Crystals that contain platinum: mean nearest-neighbour distance and formation energy

For 16 crystals that contain platinum we calculated the mean nearest-neighbour distance and formation energy with PBE, using the unnamed plane-wave code, and the results are collected in the following table.

\begin{tabular}{lrrr}
\hline
crystal & structure & mean nearest-neighbour distance (Å) & formation energy (eV/atom) \\
\hline
LuZrPt4 & C2/m & 2.8270 & -0.937 \\
LuZrAu3Pt & Cm & 2.8633 & -0.858 \\
ZrPtP2 & P4/nmm & 2.6355 & -0.778 \\
Pt3Ir5Si8 & Cm & 2.4136 & -0.729 \\
Al2GaPtRu2 & Cmmm & 2.5896 & -0.716 \\
Pt8Si5Ge3 & Pm & 2.4500 & -0.590 \\
Pt2SnBi & P-6m2 & 2.7823 & -0.390 \\
PtSnSe2S2 & Imm2 & 2.4910 & -0.379 \\
Co3PtSiGe3 & Pm & 2.3572 & -0.335 \\
ZnPt3 & Cu3Au type & 2.7781 & -0.319 \\
Fe3NiPt2 & C2/m & 2.6221 & -0.083 \\
GaHg2PtPb2 & R-3m & 2.9240 & -0.049 \\
Pd2Pt & Cmmm & 2.7848 & -0.021 \\
Ni12PdPt2 & C2/m & 2.4933 & 0.041 \\
Au3Pt5 & I4/mmm & 2.8340 & 0.057 \\
Cu5Pt3 & P-6m2 & 2.4541 & 0.064 \\
\hline
\end{tabular}

- The mean nearest-neighbour distance spans from 2.3572 Å for Co3PtSiGe3 to 2.9240 Å for GaHg2PtPb2.
- In this table the mean nearest-neighbour distance and the formation energy are not related in any clear way.
- Pt8Si5Ge3 (2.4500 Å) and Cu5Pt3 (2.4541 Å) match closely in mean nearest-neighbour distance. In formation energy they are clearly apart, with -0.590 eV/atom and 0.064 eV/atom.